The following values of formation energy, volume per atom and effective hole mass were computed for 12 crystals of space group R3m. All calculations were performed with HSE06 in VASP.

```
crystal     formation energy (eV/atom)  volume per atom (Å³)  hole mass (mₑ)
ScBN2                           -0.719                 9.966            0.69
SnSiO3                          -1.760                10.023            0.45
ZnAlSeN                         -0.664                15.590            0.26
ZnS                             -0.943                20.047            0.44
ZnAlPSe                         -0.782                21.625            0.33
Sn4TeSeS6                       -0.350                25.260            0.94
ZnAlSbSe                        -0.552                26.391            0.23
AlGa3Sb3P                       -0.280                26.643            0.14
Al3GaSb3P                       -0.321                26.800            0.20
AlCdSbSe                        -0.549                29.038            0.21
AlHgSbSe                        -0.387                29.274            0.16
NbAu3Te3Se                      -0.381                30.485            0.32
```

The largest effective hole mass in the table is found for Sn4TeSeS6, at 0.94 mₑ, and the smallest effective hole mass for AlGa3Sb3P, at 0.14 mₑ. A tendency can be seen in the table: where the effective hole mass is larger, the volume per atom is usually smaller. The trend does not hold for NbAu3Te3Se and AlGa3Sb3P: although NbAu3Te3Se has the larger effective hole mass of the two (0.32 mₑ against 0.14 mₑ), its volume per atom of 30.485 Å³ is larger than the 26.643 Å³ of AlGa3Sb3P.